For each of the 9 gallium-doped crystals that contain tin below, the substitution energy, density of states near the Fermi level and change in volume per atom were calculated with PBE, using the unnamed code.

```
crystal      crystal structure                      defect  substitution energy (eV)  DOS within 0.4 eV of the Fermi level (states/eV per atom)  change in volume (%)
LaNi2SiSn                 I4mm  Ga-doped, cell of 25 atoms                       0.4                                                      0.737                   1.1
NaLiSn4As4                P2/m  Ga-doped, cell of 30 atoms                       0.1                                                      0.268                   0.1
La3Sn4                    Cmcm  Ga-doped, cell of 28 atoms                       0.5                                                      0.577                  −0.9
CuAg11Sn4                 Fmm2  Ga-doped, cell of 32 atoms                       0.0                                                      0.282                  −1.2
Ni2CuSn                   Amm2  Ga-doped, cell of 32 atoms                      −0.4                                                      0.601                  −1.5
GeSn2C                      Cm  Ga-doped, cell of 36 atoms                      −0.6                                                      0.121                  −1.6
Si2GeSn                    R3m  Ga-doped, cell of 28 atoms                      −0.4                                                      0.120                  −2.0
Si3Ge3Sn2C2                 Cm  Ga-doped, cell of 30 atoms                      −0.7                                                      0.114                  −2.0
GeSn                      R-3m  Ga-doped, cell of 28 atoms                      −0.2                                                      0.209                  −2.0
```

Ga-doped La3Sn4 has the highest substitution energy in the table, at 0.5 eV, while Ga-doped Si3Ge3Sn2C2 has the lowest, at −0.7 eV. As a rule, though not always, a larger change in volume per atom comes with a higher substitution energy. The tendency does not hold for Ga-doped GeSn2C and Ga-doped GeSn. Although Ga-doped GeSn2C has a larger change in volume per atom (−1.6 %, against −2.0 % for Ga-doped GeSn), its substitution energy of −0.6 eV is lower than the −0.2 eV of Ga-doped GeSn. The defects are neutral, and their energies are for atoms exchanged with the pure elements.